# Computed density, elastic constant C11, elastic constant C44 and elastic constant C33 for crystals that contain indium

We report here the density, elastic constant C11, elastic constant C44 and elastic constant C33 of 11 crystals that contain indium, as calculated at the PET-MAD-S 1.6 level in UPET.

```
crystal     structure  density (g/cm³)  C11 (GPa)  C44 (GPa)  C33 (GPa)
LaIn2Sn        P4/mmm             7.59      74.24         28       62.5
InAu2Sb         P-6m2            11.56     115.39         27      140.5
Y2Sc5InN8      P4/mmm             5.27     346.27        137      356.9
Ga2InAs3         P3m1             5.37     107.79         31      124.4
Al3In2P4N         R3m             3.66      74.27         31      184.7
Li2AlInTe4        I-4             4.38      35.76         19       39.4
InPt6Sb        P4/mmm            17.78     229.86         65      228.4
LiIn2Cu3        P-3m1             6.58      70.38         22      132.5
GaInS3            R3c             4.62     122.95          6      115.1
AlIn4Sb5          R3m             5.38      78.98         20       85.2
Al4InAs3P2        R3m             3.68     126.69         34      141.4
```

The density gives no useful indication of the elastic constant C11 for the crystals listed here. At 17.78 g/cm³, the density of InPt6Sb is the highest in the set. The lowest value, 3.66 g/cm³, belongs to Al3In2P4N. Of the crystals in the table, 3 contain antimony. Their mean density is 11.57 g/cm³, whereas the remaining crystals average 5.14 g/cm³.